Table of density, effective electron mass, minimum direct gap and mean nearest-neighbour distance for crystals of three elements

Using r2SCAN as implemented in VASP, the density, effective electron mass, minimum direct gap and mean nearest-neighbour distance of 10 crystals of three elements were calculated. The results are shown below.

| crystal | density (g/cm³) | electron mass (mₑ) | minimum direct gap (eV) | mean nearest-neighbour distance (Å) |
|---|---|---|---|---|
| NaAg7O4 (R-3m) | 6.47 | 1.8 | 0.850 | 2.06 |
| B3SbAs2 (Imm2) | 5.57 | 0.3 | 1.569 | 2.10 |
| HgPb3S4 (P3m1) | 6.07 | 0.2 | 1.135 | 2.70 |
| Sr2CaO3 (P-3m1) | 4.52 | 0.5 | 3.996 | 2.51 |
| HfPbO3 (P6_3/mmc) | 9.92 | 0.5 | 3.477 | 2.15 |
| VAlO4 (Cmmm) | 4.25 | 0.9 | 0.460 | 1.86 |
| K3Na3Bi2 (P-6m2) | 3.29 | 0.1 | 0.359 | 3.40 |
| Au2MoO4 (spinel) | 8.83 | 1.2 | 0.740 | 1.99 |
| MgHgSe2 (P6_3mc) | 5.69 | 0.1 | 0.644 | 2.61 |
| KSbF6 (Fm-3m) | 2.49 | 1.1 | 6.452 | 1.98 |

Among these crystals, K3Na3Bi2 has the largest mean nearest-neighbour distance, at 3.40 Å, and VAlO4 the smallest, at 1.86 Å. Taken as a whole, the table shows a tendency for the mean nearest-neighbour distance to be smaller in crystals whose effective electron mass is larger. NaAg7O4 goes against this trend. Its effective electron mass is larger than that of VAlO4, 1.8 mₑ against 0.9 mₑ. Yet its mean nearest-neighbour distance is larger, 2.06 Å against 1.86 Å.